The table lists the volume per atom and density of 13 crystals that contain hydrogen, calculated with PBEsol in VASP. The formula alone fixes the mean atomic mass, so it is not a calculated result.

```
crystal          mean atomic mass (u)  volume per atom (Å³)  density (g/cm³)
AlBH6 (P4/mmm)                      5                   4.8              1.9
Li3H3N2 (R-3m)                      6                   5.8              1.8
HCl (Fmmm)                         18                  19.1              1.6
NiH (rock salt)                    30                   6.2              8.0
ZrH2 (P1)                          31                   9.0              5.7
MoH2 (fluorite)                    33                   7.0              7.8
BaTeH6 (P-1)                       34                  23.3              2.4
SnH2 (fluorite)                    40                  12.1              5.5
NaAg2H3 (Cmmm)                     40                  12.7              5.3
HBr (Fmmm)                         40                  23.4              2.9
SbH2 (fluorite)                    41                  11.7              5.8
CsH (P6_3/mmc)                     67                  36.6              3.0
TmH (rock salt)                    85                  14.1             10.0
```

Crystals with a larger volume per atom mostly have a higher mean atomic mass as well. HCl and SbH2 go against this tendency: HCl has the larger volume per atom (19.1 Å³ against 11.7 Å³), yet its mean atomic mass is lower (18 u against 41 u).

The tendency fails again for HBr against TmH. With 23.4 Å³, HBr has a larger volume per atom than TmH with 14.1 Å³, while its mean atomic mass, 40 u, is lower than the 85 u of TmH. Of all entries, CsH reaches the largest volume per atom (36.6 Å³), while AlBH6 stays at the smallest (4.8 Å³).